### Computed formation energy, density and mean nearest-neighbour distance for a set of crystals of space group P-3m1

The formation energy, density and mean nearest-neighbour distance in this table belong to 19 crystals of space group P-3m1 and result from calculations with LDA in SIESTA. You do not need a calculation for the mean atomic mass, since the formula already gives it.

```
crystal      mean atomic mass (u)  formation energy (eV/atom)  density (g/cm³)  mean nearest-neighbour distance (Å)
Mg2Al2Te2S3                 50.44                     -1.0917             3.60                                 2.42
Al2Ge2S5                    39.95                     -0.8312             3.63                                 2.49
Y3AgIr2                    126.50                     -0.7168            10.70                                 2.92
SrZn2As2                    73.64                     -0.6531             5.76                                 2.62
HfSn3Se8                    97.20                     -0.5684             6.54                                 2.68
TiAlMoC                     45.70                     -0.5373             5.81                                 2.25
Ga2SeS2                     56.51                     -0.5047             4.37                                 2.34
TaSn2Se6                    99.13                     -0.4483             7.08                                 2.67
CaZn2Sb2                    82.87                     -0.3770             5.73                                 2.76
GeSn2Te2Se                 107.37                     -0.3000             6.48                                 2.97
Ru3Si2                      71.88                     -0.2940             8.81                                 2.40
Cd2Sb2Te5                  122.93                     -0.1842             7.03                                 2.98
Bi2SbSe3                   129.44                     -0.1782             8.04                                 3.01
AlIn2P3                     58.26                     -0.1331             5.16                                 2.62
CuAu5Sn6                   146.72                     -0.1313            11.49                                 2.73
NbAlSiC                     40.00                     -0.0519             5.01                                 2.27
Al5Cu                       33.08                     -0.0016             3.71                                 2.67
Ge3Sn                       84.15                      0.0510             5.49                                 2.50
BSbN2                       40.15                      0.1479             5.01                                 1.84
```

Knowing the mean nearest-neighbour distance of a crystal here tells you little about its formation energy. The mean nearest-neighbour distance is 2.42 Å for Mg2Al2Te2S3 and 2.40 Å for Ru3Si2, almost equal. The formation energy, however, is -1.0917 eV/atom for Mg2Al2Te2S3 and -0.2940 eV/atom for Ru3Si2. The formation energy ranges from -1.0917 eV/atom for Mg2Al2Te2S3 up to 0.1479 eV/atom for BSbN2.